Listed below are 20 films with (111) faces together with their work function and density of states near the Fermi level. Each value comes from a calculation with PBE in GPAW. Structural relaxation was done in advance with PBEsol, and these calculations start from the relaxed structures.

| crystal | crystal structure | film | work function (eV) | DOS within 0.2 eV of the Fermi level (states/eV per atom) |
|---|---|---|---|---|
| Au(111) | bcc | 13.1 Å | 4.5 | 0.257 |
| AgRu2Ge3(111) | – | 14 Å, Ag at the surface | 4.0 | 0.455 |
| TaCo3(111) | Cu3Au type | 4.1 Å | 4.7 | 1.775 |
| RuGe2(111) | – | 14 Å, Ge at the surface | 4.6 | 0.655 |
| HfAl3(111) | Cu3Au type | 21.1 Å | 4.4 | 0.401 |
| LaPd3(111) | Cu3Au type | 9.6 Å | 3.5 | 0.314 |
| CoSi2(111) | fluorite | 12.3 Å | 5.0 | 0.518 |
| Ni(111) | fcc | 6.0 Å | 5.1 | 1.793 |
| Pd(111) | fcc | 9.0 Å | 5.2 | 2.183 |
| ZnAlPt6(111) | – | 9 Å, Al at the surface | 5.2 | 0.844 |
| In(111) | bcc | 10.7 Å | 3.7 | 0.513 |
| Ga2Au(111) | antifluorite | 7.0 Å | 4.2 | 0.385 |
| Rh2P(111) | antifluorite | 12.7 Å | 4.6 | 0.465 |
| Pt(111) | fcc | 15.9 Å | 5.6 | 1.868 |
| Ag(111) | fcc | 21.1 Å | 4.4 | 0.285 |
| CoCu3(111) | Cu3Au type | 8.2 Å | 4.9 | 1.042 |
| ScIn3(111) | – | 13 Å, In at the surface | 4.0 | 0.547 |
| NiSi2(111) | fluorite | 15.6 Å | 4.6 | 0.316 |
| Co(111) | fcc | 22.0 Å | 5.1 | 1.054 |
| TiZn3(111) | Cu3Au type | 8.9 Å | 4.1 | 0.843 |

The density of states near the Fermi level and the work function mostly move in the same direction. A crystal with a higher density of states near the Fermi level usually also has a larger work function. One exception: In(111) has a higher density of states near the Fermi level than Au(111) (0.513 states/eV per atom against 0.257 states/eV per atom), while the work function of In(111) is smaller (3.7 eV against 4.5 eV). The same departure from the tendency is seen for ScIn3(111) relative to NiSi2(111). ScIn3(111) has a higher density of states near the Fermi level, 0.547 states/eV per atom as opposed to 0.316 states/eV per atom. Its work function is nevertheless smaller, at 4.0 eV compared with 4.6 eV for NiSi2(111). Although ZnAlPt6(111) and TiZn3(111) share almost the same density of states near the Fermi level (0.844 states/eV per atom against 0.843 states/eV per atom), the work function of ZnAlPt6(111) is 5.2 eV and that of TiZn3(111) is 4.1 eV.